# Crystals that contain germanium: Fermi velocity and volume per atom

The following table collects Fermi velocity and volume per atom for 8 crystals that contain germanium. These are calculated values, obtained with r2SCAN using VASP.

<table>
<tr><th>crystal</th><th>structure</th><th>mean Fermi velocity (×10⁵ m/s)</th><th>volume per atom (Å³)</th></tr>
<tr><td>GeSb</td><td>rock salt</td><td>14.958</td><td>24.01</td></tr>
<tr><td>VGe2Sb</td><td>R3m</td><td>2.463</td><td>20.02</td></tr>
<tr><td>Ti2SiGe</td><td>P-6m2</td><td>4.128</td><td>17.50</td></tr>
<tr><td>TaGe2</td><td>I4/mmm</td><td>8.459</td><td>16.15</td></tr>
<tr><td>BePt2Ge</td><td>Heusler</td><td>6.935</td><td>13.61</td></tr>
<tr><td>Co2ReGe</td><td>Heusler</td><td>5.151</td><td>12.67</td></tr>
<tr><td>PtGeO2</td><td>R-3m</td><td>3.976</td><td>12.27</td></tr>
<tr><td>GeC</td><td>WC type</td><td>10.480</td><td>11.10</td></tr>
</table>

For these crystals the Fermi velocity does not follow the volume per atom in any clear way. Of all the crystals listed, GeSb has the largest volume per atom, at 24.01 Å³. The smallest volume per atom belongs to GeC, at 11.10 Å³.